Calculated quantities: density, mean nearest-neighbour distance and band gap. Set: 11 crystals that contain silicon. Method: r2SCAN+rVV10. Program: the unnamed code. The mean atomic mass follows from the chemical formula and is therefore not an output of the calculations.

| crystal | structure | density (g/cm³) | mean nearest-neighbour distance (Å) | band gap (eV) | mean atomic mass (u) |
|---|---|---|---|---|---|
| MgSiO3 | Cmcm | 4.1 | 1.8411 | 6.07 | 20.08 |
| Si2GeO6 | C222 | 2.9 | 1.6204 | 5.36 | 24.98 |
| TiSi3O8 | P3m1 | 1.9 | 1.6209 | 4.76 | 21.68 |
| ZrHfSiGeO8 | I-4 | 6.9 | 1.7795 | 4.76 | 41.54 |
| HfSiSn2O8 | Cmmm | 7.2 | 1.9099 | 3.03 | 47.67 |
| Cr2SiGeS6 | R3 | 3.4 | 2.2394 | 1.27 | 39.71 |
| TiSiS4 | P-4m2 | 2.6 | 2.2145 | 0.96 | 34.03 |
| SiGe | P-6m2 | 3.9 | 2.3769 | 0.52 | 50.36 |
| TiSi2 | Cmcm | 4.1 | 2.4861 | 0.00 | 34.68 |
| CrMoSi4 | C2/m | 5.8 | 2.5138 | 0.00 | 43.38 |
| WSiC2 | P3m1 | 8.6 | 1.9221 | 0.00 | 58.99 |

HfSiSn2O8 and WSiC2 have nearly the same mean nearest-neighbour distance (1.9099 Å and 1.9221 Å) but clearly different band gaps (3.03 eV and 0.00 eV). A larger mean nearest-neighbour distance is mostly accompanied by a smaller band gap. The tendency does not hold for MgSiO3 compared with TiSi3O8. Although the mean nearest-neighbour distance of MgSiO3 is larger (1.8411 Å against 1.6209 Å), its band gap, 6.07 eV, is larger than the 4.76 eV of TiSi3O8. Of the crystals in the table, 5 contain oxygen. Their mean band gap is 4.80 eV, compared with 0.46 eV for the others.